Density of states near the Fermi level, density and volume per atom for crystals of space group R-3m

Calculations with PBE+D3(BJ) in VASP gave the density of states near the Fermi level, density and volume per atom shown here. The table contains 18 crystals of space group R-3m. The mean atomic mass follows directly from the formula of each crystal.

```
crystal    DOS within 0.2 eV of the Fermi level (states/eV per atom)  mean atomic mass (u)  density (g/cm³)  volume per atom (Å³)
In3Te4                                                           0.2                122.12             6.71                  30.2
Al2Bi2Te3                                                        0.3                122.10             7.14                  28.4
In4Te3                                                           0.5                120.30             6.67                  30.0
TaSe2                                                            0.5                112.96             8.73                  21.5
Sc2In2Te3                                                        1.0                100.34             5.65                  29.5
AlAuBr4                                                          0.9                 90.59             6.00                  25.1
Sc2Te2Se                                                         0.1                 84.82             5.44                  25.9
ScAgBr4                                                          1.0                 78.74             5.12                  25.5
Al2Te2Se                                                         0.3                 77.63             5.24                  24.6
Al2TeSe2                                                         0.2                 67.90             4.95                  22.8
Sr2N                                                             0.3                 63.08             3.66                  28.6
YCl                                                              1.6                 62.18             3.78                  27.3
Nb4C3                                                            0.4                 58.24             7.93                  12.2
Zr4C3                                                            0.4                 57.28             6.53                  14.6
Nb2CS2                                                           0.3                 52.39             5.71                  15.2
NbS2                                                             0.6                 52.34             4.60                  18.9
ScCl                                                             1.7                 40.20             2.93                  22.8
CaSi2                                                            0.2                 32.08             2.46                  21.7
```

The largest volume per atom in the table belongs to In3Te4, at 30.2 Å³. The smallest belongs to Nb4C3, at 12.2 Å³. As a rule, a larger volume per atom comes with a higher mean atomic mass. The trend is clear but not strict. Against the trend, the mean atomic mass of YCl is lower than that of TaSe2, at 62.18 u against 112.96 u. This holds although the volume per atom of YCl is larger, at 27.3 Å³ against 21.5 Å³. Al2Bi2Te3 and Sr2N agree closely in volume per atom, with 28.4 Å³ and 28.6 Å³. They differ clearly in mean atomic mass, with 122.10 u and 63.08 u. The mean volume per atom is 14.0 Å³ for the 3 crystals that contain carbon. It is 25.5 Å³ for the remaining crystals.